**Density of states near the Fermi level and work function of films with (110) faces**

Let's look at 10 films with (110) faces. We use VASP 6.6.1 with r2SCAN to calculate their density of states near the Fermi level and work function, and the table sums them up. The structures we start from come out of an earlier relaxation with PBE, not with the method used here.

```
crystal         crystal structure    film  DOS within 0.2 eV of the Fermi level (states/eV per atom)  work function (eV)
Zr2HfN3(110)               I4/mmm   6.9 Å                                                        0.3               2.030
LiPd2Sb(110)              Heusler   6.8 Å                                                        0.3               4.250
MnCoPd2(110)                 Pmmm   8.9 Å                                                        0.5               4.601
Al2PtRh(110)               P4/mmm   4.4 Å                                                        0.5               4.957
AlCo(110)               CsCl type  10.1 Å                                                        0.5               4.917
LaPtGe(110)                I4_1md   6.1 Å                                                        0.6               3.562
WMoSi2Ge2(110)               P4mm   7.0 Å                                                        0.7               4.349
NiMoSi(110)          half-Heusler   9.9 Å                                                        0.8               4.928
YPdGe(110)           half-Heusler   4.5 Å                                                        0.8               3.155
LaHg(110)               CsCl type   5.5 Å                                                        1.3               3.027
```

Knowing the work function of a crystal here tells us little about its density of states near the Fermi level.